Debye temperature, estimated Vickers hardness and bulk modulus in crystals that contain gallium

For 12 crystals that contain gallium, the Debye temperature, estimated Vickers hardness and bulk modulus given below were calculated with PET-OMAD-S, using UPET 0.3.1.

```
crystal	elastic Debye temperature (K)	estimated Vickers hardness (GPa)	bulk modulus (GPa)
AlGa2In2Sb5 (C222_1)	219	3.50	44.07
GaIn4BSb6 (Cm)	203	3.18	47.93
Ga2In2Sb3P (P-42m)	221	3.45	49.76
Ga3In2SbAs4 (R3m)	251	4.17	54.32
AlGaInAs3 (Cm)	284	4.59	60.40
AlGaSbP (Cm)	319	5.02	62.20
Ga2SbP (I-42d)	310	5.61	63.24
Ga5SbAsP3 (R3m)	326	5.50	67.33
Al3GaAs2P2 (Pm)	400	5.95	74.12
Ga4SbPN2 (I-42m)	386	7.61	98.26
Al3GaIn2N6 (Cm)	577	12.78	169.68
Al2Ga3InN6 (Cm)	604	14.11	175.68
```

Al2Ga3InN6 has the highest bulk modulus in the table, 175.68 GPa. The lowest value, 44.07 GPa, belongs to AlGa2In2Sb5. A higher bulk modulus tends to accompany a higher Debye temperature, though not in every case. GaIn4BSb6 departs from this tendency: its bulk modulus is higher than that of AlGa2In2Sb5 (47.93 GPa against 44.07 GPa), yet its Debye temperature is lower (203 K against 219 K). Averaged over the 3 crystals that contain nitrogen, the bulk modulus is 147.87 GPa. Over the other crystals it is 58.15 GPa.